This table holds calculated formation energy, density and volume per atom for 8 crystals of space group Pmn2_1 that contain silicon. The method is LDA, and the program is SIESTA 5.4.2. Unlike the other columns, the mean atomic mass is taken from the formula alone.

| crystal | formation energy (eV/atom) | density (g/cm³) | volume per atom (Å³) | mean atomic mass (u) |
|---|---|---|---|---|
| Pt2SiGe | −0.57 | 13.270 | 15.357 | 122.7 |
| Pd2SiGe | −0.53 | 8.722 | 14.924 | 78.4 |
| PtRuSiGe | −0.51 | 11.393 | 14.461 | 99.2 |
| PtIrSi2 | −0.79 | 12.953 | 14.213 | 110.9 |
| NiPtSiGe | −0.48 | 10.618 | 13.860 | 88.6 |
| ZrCoSi2 | −0.77 | 6.286 | 13.626 | 51.6 |
| HfCo2MoSi2 | −0.81 | 9.702 | 12.794 | 74.7 |
| Ni2SiGe | −0.45 | 7.411 | 12.217 | 54.5 |

The volume per atom ranges from 12.217 Å³ for Ni2SiGe up to 15.357 Å³ for Pt2SiGe. Crystals with a larger volume per atom mostly have a higher mean atomic mass too.

Compare Pd2SiGe and PtIrSi2. The volume per atom of Pd2SiGe is larger, 14.924 Å³ against 14.213 Å³, but its mean atomic mass is lower: 78.4 u against 110.9 u. Ni2SiGe 12.217 Å³, Pd2SiGe 14.924 Å³, Pt2SiGe 15.357 Å³. Going down the group, the volume per atom rises at each step. If we group by whether the crystals contain platinum, the 4 that do average 14.473 Å³ in volume per atom, and the others 13.390 Å³.